For 9 crystals of space group I4/mmm, the volume per atom and density were calculated with PBE using the unnamed code, and the results are collected in the following table. The mean atomic mass in the table is not a result of the calculations but follows from the formula.

```
crystal	volume per atom (Å³)	density (g/cm³)	mean atomic mass (u)
Hf2SiO6	10.2	8.73	53.5
Ti2NbC3	12.9	4.84	37.4
Be4Se3	14.2	4.57	39.0
TaGa2	16.6	10.67	106.8
Sc3C	16.9	3.60	36.7
Ga3InP4	18.3	5.09	56.0
AlP2	19.0	2.59	29.6
GaGe2	21.6	5.51	71.7
K2Be	44.3	1.09	29.1
```

In most cases, a crystal with a higher density also has a higher mean atomic mass. Hf2SiO6 and Ga3InP4 run against this tendency: the density of Hf2SiO6 is higher (8.73 g/cm³ against 5.09 g/cm³), yet its mean atomic mass is lower (53.5 u against 56.0 u). The lower density of Ga3InP4 compared with Hf2SiO6, in spite of its heavier atoms, comes from the larger space each atom takes up. With a volume per atom of 18.3 Å³ against 10.2 Å³, the volume term outweighs the mass term. At one end of the range lies TaGa2, with a density of 10.67 g/cm³. At the other lies K2Be, with 1.09 g/cm³.